Listed here are 8 crystals of three elements together with their elastic constant C11 and longitudinal speed of sound, each value having been calculated at the PBEsol level in the unnamed code.

```
crystal           C11 (GPa)  longitudinal speed of sound (km/s)
SiGe3Sn2 (P3m1)       108.9                                4.55
Ga5InSb6 (P3m1)        89.7                                3.93
YScO3 (R32)           294.6                                7.43
HfVN2 (P-6m2)         507.4                                6.81
AlGa2P3 (I-4m2)       162.2                                6.56
FeCu3Se4 (P-43m)       63.2                                3.19
Hf2AlCu (P4/mmm)      179.1                                4.31
CuAgSn (R3m)          103.9                                3.62
```

A higher longitudinal speed of sound is usually accompanied by a higher elastic constant C11 in this table. Not every pair follows the trend. SiGe3Sn2, whose longitudinal speed of sound is higher than that of Hf2AlCu (4.55 km/s versus 4.31 km/s), has an elastic constant C11 of 108.9 GPa, which is lower than the 179.1 GPa found for Hf2AlCu. Among the crystals in the table, HfVN2 has the highest elastic constant C11, at 507.4 GPa, while FeCu3Se4 has the lowest, at 63.2 GPa.